Here we have 10 point defects in crystals that contain hydrogen, and for each one the table lists the maximum shift of a host atom, outward shift of the neighbours and defect formation energy, all calculated with PBE in VASP 6.6.1.

```json
[
  {"crystal": "LiScCoH5", "crystal structure": "P4/nmm", "defect": "H vacancy (3-fold site), cell of 31 atoms", "max. shift of a host atom (Å)": 2.12, "mean outward shift of neighbours (Å)": 0.05, "defect formation energy (eV)": 0.64},
  {"crystal": "Sr2H3I", "crystal structure": "P-3m1", "defect": "H vacancy (12-fold site), cell of 23 atoms", "max. shift of a host atom (Å)": 0.06, "mean outward shift of neighbours (Å)": -0.01, "defect formation energy (eV)": 0.90},
  {"crystal": "CsLiH4SO5", "crystal structure": "Cm", "defect": "O vacancy (site 3 of 4), cell of 23 atoms", "max. shift of a host atom (Å)": 0.73, "mean outward shift of neighbours (Å)": -0.67, "defect formation energy (eV)": 3.51},
  {"crystal": "MgH2", "crystal structure": "Pbcn", "defect": "Mg vacancy, cell of 23 atoms", "max. shift of a host atom (Å)": 2.64, "mean outward shift of neighbours (Å)": 0.28, "defect formation energy (eV)": 1.95},
  {"crystal": "CaH2O2", "crystal structure": "–", "defect": "O vacancy, sheet, cell of 34 atoms", "max. shift of a host atom (Å)": 1.05, "mean outward shift of neighbours (Å)": -1.05, "defect formation energy (eV)": 4.05},
  {"crystal": "CrInH2O4", "crystal structure": "Pm", "defect": "In vacancy, cell of 31 atoms", "max. shift of a host atom (Å)": 0.31, "mean outward shift of neighbours (Å)": 0.13, "defect formation energy (eV)": 3.33},
  {"crystal": "CsRbH2", "crystal structure": "R-3m", "defect": "Rb-on-Cs antisite, cell of 28 atoms", "max. shift of a host atom (Å)": 0.09, "mean outward shift of neighbours (Å)": -0.09, "defect formation energy (eV)": 0.01},
  {"crystal": "CaH2CClO3", "crystal structure": "C2/m", "defect": "Ca vacancy, cell of 31 atoms", "max. shift of a host atom (Å)": 0.91, "mean outward shift of neighbours (Å)": 0.10, "defect formation energy (eV)": 7.55},
  {"crystal": "YHSe", "crystal structure": "P-6m2", "defect": "Y vacancy, cell of 23 atoms", "max. shift of a host atom (Å)": 0.15, "mean outward shift of neighbours (Å)": 0.15, "defect formation energy (eV)": 8.80},
  {"crystal": "LaScH4", "crystal structure": "R-3m", "defect": "H vacancy (4-fold site), cell of 23 atoms", "max. shift of a host atom (Å)": 0.05, "mean outward shift of neighbours (Å)": 0.05, "defect formation energy (eV)": 1.24}
]
```

Sorting these crystals by maximum shift of a host atom tells us nothing clear about their defect formation energy. If we look down the maximum shift of a host atom column, the Mg vacancy in MgH2 has the largest maximum shift of a host atom, 2.64 Å, while the H vacancy in LaScH4 has the smallest maximum shift of a host atom, 0.05 Å. Energies of the defects are for atoms exchanged with the pure elements, and the defects are neutral.